I ran PET-OMat-S calculations in UPET for 8 crystals of space group Pmmn, and the table collects the resulting mean nearest-neighbour distance, formation energy and density. The average atomic mass is just a consequence of the composition, so it is not an output of the calculations.

```
crystal  mean nearest-neighbour distance (Å)  mean atomic mass (u)  formation energy (eV/atom)  density (g/cm³)
Ti2CN                                   2.13                 30.44                       -1.37             5.10
ZrTiC2                                  2.22                 40.78                       -0.83             5.80
NiSi                                    2.35                 43.39                       -0.46             6.23
InAu3                                   2.95                176.43                       -0.14            15.54
GaInN2                                  2.00                 53.14                       -0.02             6.60
MgZn                                    2.88                 44.84                       -0.01             4.02
NiAg2Sn                                 2.75                 98.29                        0.03             9.58
Cu2SnBi                                 2.65                113.70                        0.16             8.77
```

If you compare mean atomic masses and formation energies, the crystals with the higher mean atomic masses mostly also have the higher formation energies. InAu3 and MgZn are a case where the trend breaks. Although InAu3 has the higher mean atomic mass, at 176.43 u versus 44.84 u, its formation energy is lower, at -0.14 eV/atom versus -0.01 eV/atom. Looking at the formation energy, the range runs from -1.37 eV/atom for Ti2CN up to 0.16 eV/atom for Cu2SnBi.